Here are 8 films with (10-10) faces, each with its electron affinity and band gap. The numbers come from calculations with PBEsol, run in VASP.

```
crystal,crystal structure,film,electron affinity (eV),band gap (eV)
WTeO6(10-10),R-3,7.3 Å,6.9,1.01
AlInCu2O4(10-10),P-3m1,8.0 Å,4.5,0.48
GaSb(10-10),–,"11 Å, Sb at the surface",4.1,0.37
SiGe(10-10),wurtzite,"13.5 Å, H-capped",3.7,0.61
SnC(10-10),wurtzite,"12.3 Å, H-capped",2.8,1.64
MgO(10-10),–,"12 Å, Mg at the surface",2.2,3.08
SiC(10-10),P6_3mc,"5.3 Å, H-capped",2.1,3.03
BeO(10-10),wurtzite,14.0 Å,1.3,5.80
```

Of all the crystals here, BeO(10-10) has the largest band gap, at 5.80 eV. GaSb(10-10) has the smallest, at 0.37 eV. In most cases, the crystals with the larger electron affinity show the smaller band gap. Compare WTeO6(10-10) with GaSb(10-10). The electron affinity is 6.9 eV for WTeO6(10-10) and 4.1 eV for GaSb(10-10). The band gap is 1.01 eV for WTeO6(10-10) and 0.37 eV for GaSb(10-10). So WTeO6(10-10) has the larger electron affinity but the larger band gap.